## The density, formation energy and mean nearest-neighbour distance of crystals that contain nickel

None of the values in this table are measured. The density, formation energy and mean nearest-neighbour distance of these 8 crystals that contain nickel come from LAK calculations carried out in VASP. The mean atomic mass follows from the formula of each crystal and was not calculated.

| crystal | density (g/cm³) | formation energy (eV/atom) | mean nearest-neighbour distance (Å) | mean atomic mass (u) |
|---|---|---|---|---|
| InNi2Au (P4/mmm) | 11.7 | -0.012 | 2.7436 | 107.29 |
| Ni3PtGe4 (P4/mmm) | 9.8 | 0.121 | 2.6084 | 82.71 |
| NiRuSiGe (P4mm) | 8.4 | -0.172 | 2.5059 | 65.12 |
| GaNi5As (P4/mmm) | 8.3 | -0.224 | 2.4079 | 62.59 |
| Ni2RuGe6 (P-3m1) | 7.3 | -0.017 | 2.5078 | 72.69 |
| FeNiSi4 (P4/mmm) | 4.8 | -0.046 | 2.3175 | 37.81 |
| LiNi (CsCl type) | 4.7 | 0.247 | 2.4628 | 32.82 |
| TiAl2Ni (P4/mmm) | 4.7 | -0.549 | 2.5846 | 40.13 |

- A higher mean atomic mass usually goes with a higher density in this table. This is a tendency, and it has exceptions.
- A counterexample is Ni2RuGe6, which has a higher mean atomic mass than NiRuSiGe (72.69 u against 65.12 u) and still a density that is lower (7.3 g/cm³ against 8.4 g/cm³).
- Ni2RuGe6 is less dense than NiRuSiGe even though its atoms are heavier. The reason is that they take up more room, with a volume per atom of 16.48 Å³ against 12.87 Å³. Density is mean atomic mass over volume per atom, so the extra volume more than offsets the extra mass.